This table gives the maximum gap near the Fermi level and maximum atomic spin moment of 9 gallium vacancies. Every value was computed with PBE using SIESTA. All crystal structures had been relaxed with PBEsol before these calculations.

```
crystal	crystal structure	defect	max. gap near the Fermi level (eV)	max. spin moment of an atom (μB)
AlGaO3	R-3	Ga vacancy, cell of 39 atoms	3.8	0.4
YGaO3	R32	Ga vacancy, cell of 39 atoms	3.3	0.2
Al2GaInO6	R3	Ga vacancy, cell of 39 atoms	2.9	0.4
ScZnGaO4	R3m	Ga vacancy, cell of 27 atoms	2.8	0.3
GaAl3N4	P-43m	Ga vacancy, cell of 31 atoms	2.6	0.6
AlGa2InO6	R3	Ga vacancy (site 2 of 2), cell of 39 atoms	2.5	0.4
GaAlN2	P3m1	Ga vacancy, cell of 35 atoms	2.2	0.6
ScGa2InO6	P-3m1	Ga vacancy, cell of 29 atoms	2.1	0.5
AlGa5N6	Cm	Ga vacancy (site 4 of 5), cell of 35 atoms	1.6	0.7
```

Values of maximum atomic spin moment range from 0.2 μB for the Ga vacancy in YGaO3 up to 0.7 μB for the Ga vacancy in AlGa5N6. As a rule, though not always, the entries with a larger maximum atomic spin moment show a smaller maximum gap near the Fermi level. Consider the Ga vacancy in AlGaO3 and the Ga vacancy in ScZnGaO4. Although the maximum atomic spin moment of the Ga vacancy in AlGaO3 is larger (0.4 μB against 0.3 μB), its maximum gap near the Fermi level is larger: 3.8 eV against 2.8 eV. Splitting the table, the 6 crystals that contain oxygen average 0.4 μB in maximum atomic spin moment, while the others average 0.6 μB.